Calculated distance to the site's neighbours and change in volume per atom for point defects in crystals that contain antimony

The table lists distance to the site's neighbours and change in volume per atom for 14 point defects in crystals that contain antimony, calculated with r2SCAN in the unnamed plane-wave code.

| crystal | crystal structure | defect | mean distance to neighbours (Å) | change in volume (%) |
|---|---|---|---|---|
| Ge2Sb2Te5 | Cm | Pb-doped, cell of 36 atoms | 3.195 | 0.8 |
| ScPtSb | half-Heusler | Ca-doped, cell of 48 atoms | 2.885 | 0.8 |
| GaIn4Sb3As2 | Cm | Pb-doped, cell of 30 atoms | 2.882 | 1.3 |
| GaSb | zinc blende | Sc-doped, cell of 32 atoms | 2.814 | 1.7 |
| InSb | wurtzite | 4.17% Cd | 2.809 | -0.3 |
| In4SbAs2P | Amm2 | 25% Sn | 2.763 | 2.5 |
| KSbO3 | R-3 | Pb-doped, cell of 40 atoms | 2.748 | 1.8 |
| SrCu2Sb2 | Cmme | Pb-doped, cell of 30 atoms | 2.731 | 0.5 |
| Al8SbAs7 | C2 | 3.57% Sn | 2.641 | 0.9 |
| Al4Ga2Sb5As | P3m1 | Si-doped, cell of 48 atoms | 2.635 | 0.2 |
| In5Sb4P | R3m | Ge-doped, cell of 30 atoms | 2.622 | -1.5 |
| LaZnSbS | P4/nmm | Zr-doped, cell of 32 atoms | 2.494 | -1.5 |
| Na3SbSeS3 | R3m | Sn-doped, cell of 32 atoms | 2.430 | -1.0 |
| AlIn3B2Sb6 | C222 | Ge-doped, cell of 24 atoms | 2.152 | -2.1 |

In4SbAs2P with 25% Sn has the largest change in volume per atom (2.5 %), Ge-doped AlIn3B2Sb6 the smallest (-2.1 %). The change in volume per atom and the distance to the site's neighbours tend to rise together, with some exceptions. Not every pair follows this. For In4SbAs2P with 25% Sn the change in volume per atom is 2.5 %, for Pb-doped Ge2Sb2Te5 it is 0.8 %, yet the distance to the site's neighbours of In4SbAs2P with 25% Sn, at 2.763 Å, is smaller than the 3.195 Å of Pb-doped Ge2Sb2Te5. Pb-doped KSbO3 against Ca-doped ScPtSb breaks the tendency too. The change in volume per atom of Pb-doped KSbO3 is larger (1.8 % vs. 0.8 %), but its distance to the site's neighbours, 2.748 Å, is smaller than the 2.885 Å of Ca-doped ScPtSb.